The following table gives effective hole mass and minimum direct gap for 14 crystals that contain niobium. These are calculated values, obtained with VASP at the PBEsol level. Relaxed structures from PBE served as the starting point for these calculations. Mean atomic masses are taken from the formulae rather than from the calculations.

| crystal | structure | hole mass (mₑ) | mean atomic mass (u) | minimum direct gap (eV) |
|---|---|---|---|---|
| Li2NbVO6 | R-3 | 1.964 | 25.37 | 1.440 |
| NbBO4 | I4_1/amd | 1.893 | 27.95 | 2.567 |
| NbVO5 | Pmn2_1 | 2.381 | 31.98 | 2.060 |
| ScNbO4 | Cmmm | 2.208 | 33.64 | 2.128 |
| Li2TaNbO6 | R-3 | 1.843 | 38.37 | 2.891 |
| NbVZnCdO7 | P1 | 2.426 | 39.42 | 2.807 |
| YNbO4 | P-4m2 | 1.493 | 40.97 | 2.062 |
| YNbO4 | P2_1/c | 5.896 | 40.97 | 2.092 |
| NbVS5 | Pmn2_1 | 1.136 | 43.45 | 0.641 |
| Nb2PbO6 | R3 | 2.236 | 54.33 | 2.691 |
| Na3NbSe4 | I-43m | 0.652 | 59.72 | 1.246 |
| TaNbAl2Pb4O12 | I4/mmm | 0.465 | 67.43 | 1.162 |
| Cs4NbBiCl12 | R-3m | 3.286 | 69.94 | 0.672 |
| Cs4NbBiBr12 | R-3m | 2.563 | 99.58 | 0.539 |

YNbO4 (P2_1/c) shows the largest effective hole mass in the table, at 5.896 mₑ, whilst TaNbAl2Pb4O12 shows the smallest, at 0.465 mₑ. The effective hole mass shows no clear dependence on the minimum direct gap in these results. Although the minimum direct gap of ScNbO4 (2.128 eV) is close to that of YNbO4 (P2_1/c) (2.092 eV), their effective hole masses differ markedly: 2.208 mₑ against 5.896 mₑ.